### The band gap and formation energy of crystals of 5 elements

For 8 crystals of 5 elements, the band gap and formation energy were calculated with PBEsol using Quantum ESPRESSO 7.5 and are given below. The mean atomic mass is not a calculated result but follows from the chemical formula.

| crystal | band gap (eV) | formation energy (eV/atom) | mean atomic mass (u) |
|---|---|---|---|
| Sr3Al6InCd2Sb3 (P31m) | 0.0 | −0.1644 | 75 |
| ZnCu2SnSe2S2 (P-4) | 0.0 | −0.4221 | 67 |
| Ti2TaVSi6Ge2 (C2) | 0.0 | −0.5450 | 53 |
| LaYTaNbO8 (P2) | 3.5 | −3.2821 | 52 |
| SrCaScReO6 (F-43m) | 0.0 | −2.7244 | 45 |
| TiZnCdSnO6 (R3) | 2.3 | −1.9495 | 44 |
| KCd2BO3F2 (R32) | 2.2 | −1.9209 | 40 |
| Sc3AlGaBN6 (Cm) | 1.9 | −1.2430 | 27 |

A larger band gap mostly goes with a lower formation energy. The trend does not hold for Sc3AlGaBN6 and SrCaScReO6. Although the band gap of Sc3AlGaBN6 is larger (1.9 eV versus 0.0 eV), its formation energy, −1.2430 eV/atom, is higher than that of SrCaScReO6, −2.7244 eV/atom. With −0.1644 eV/atom, Sr3Al6InCd2Sb3 shows the highest formation energy. LaYTaNbO8 shows the lowest, with −3.2821 eV/atom.